**The minimum direct gap and formation energy of crystals that contain aluminium**

For 7 crystals that contain aluminium, we calculated the minimum direct gap and formation energy with r2SCAN+rVV10 in the unnamed code, and the results are listed in the table. The mean atomic mass in the table is not a calculated result. It follows directly from the chemical formula.

```
crystal             mean atomic mass (u)  minimum direct gap (eV)  formation energy (eV/atom)
TiAlCoRu (F-43m)                    58.7                     0.17                     -0.7513
AlB2N3 (P-6m2)                      15.1                     0.29                     -0.6440
ScAl3C3 (P6_3/mmc)                  23.1                     1.71                     -0.5425
ZrAl2PbO6 (R32)                     44.8                     3.04                     -2.8606
BaZrAl2O6 (R32)                     37.9                     3.53                     -3.2307
SrZrAl2O6 (R32)                     32.9                     4.00                     -3.3652
CaZrAl2O6 (R32)                     28.1                     4.26                     -3.4237
```

The largest minimum direct gap in the table belongs to CaZrAl2O6, at 4.26 eV, and the smallest to TiAlCoRu, at 0.17 eV. In most cases, going to a crystal with a higher formation energy brings a smaller minimum direct gap. A counterexample is ScAl3C3, which has a higher formation energy than TiAlCoRu (-0.5425 eV/atom against -0.7513 eV/atom) and still a minimum direct gap that is larger (1.71 eV against 0.17 eV). Going down a group changes one element at a time in CaZrAl2O6 4.26 eV, SrZrAl2O6 4.00 eV, BaZrAl2O6 3.53 eV, and the minimum direct gap decreases at every step.

Calculations of this kind do not show whether all of these crystals can be made. Some of them exist only on paper.